Point defects in crystals that contain nitrogen compared by density of states near the Fermi level and defect formation energy

This table collects 8 point defects in crystals that contain nitrogen together with their density of states near the Fermi level and defect formation energy. The values come from calculations with r2SCAN, run in GPAW.

| crystal | crystal structure | defect | DOS within 0.4 eV of the Fermi level (states/eV per atom) | defect formation energy (eV) |
|---|---|---|---|---|
| Mo2AlN | P6_3/mmc | Al-on-Mo antisite, cell of 32 atoms | 0.55 | -0.511 |
| SrN2 | I4/mmm | Sr vacancy, cell of 23 atoms | 0.51 | 1.113 |
| VMoN2 | P-3m1 | N interstitial, cell of 37 atoms | 0.41 | 2.984 |
| Nb3CN2 | P-6m2 | N-on-C antisite, cell of 24 atoms | 0.36 | -2.049 |
| Zr2Ti3N5 | C2/m | Zr vacancy, cell of 29 atoms | 0.31 | 2.586 |
| HfTiCN | R3m | Hf vacancy, cell of 27 atoms | 0.20 | 5.105 |
| ZrHfCN | R3m | Hf vacancy, cell of 27 atoms | 0.16 | 5.337 |
| ZrHf3C2N2 | Pmm2 | Hf vacancy (site 3 of 3), cell of 31 atoms | 0.15 | 4.543 |

- Of all the crystals in the table, the Hf vacancy in ZrHfCN has the highest defect formation energy, 5.337 eV, and the N-on-C antisite in Nb3CN2 has the lowest, -2.049 eV.
- There is a tendency here: a higher defect formation energy usually goes along with a lower density of states near the Fermi level.
- The Sr vacancy in SrN2 and the N-on-C antisite in Nb3CN2 go against this. With 1.113 eV, the Sr vacancy in SrN2 has the higher defect formation energy (for the N-on-C antisite in Nb3CN2 it is -2.049 eV), but the density of states near the Fermi level of the Sr vacancy in SrN2, 0.51 states/eV per atom, is higher than that of the N-on-C antisite in Nb3CN2, 0.36 states/eV per atom.
- On average, the defect formation energy is 4.995 eV for the 3 crystals that contain hafnium and 0.825 eV for the remaining ones.

We treat every defect as neutral, with energies given for atoms exchanged with the pure elements.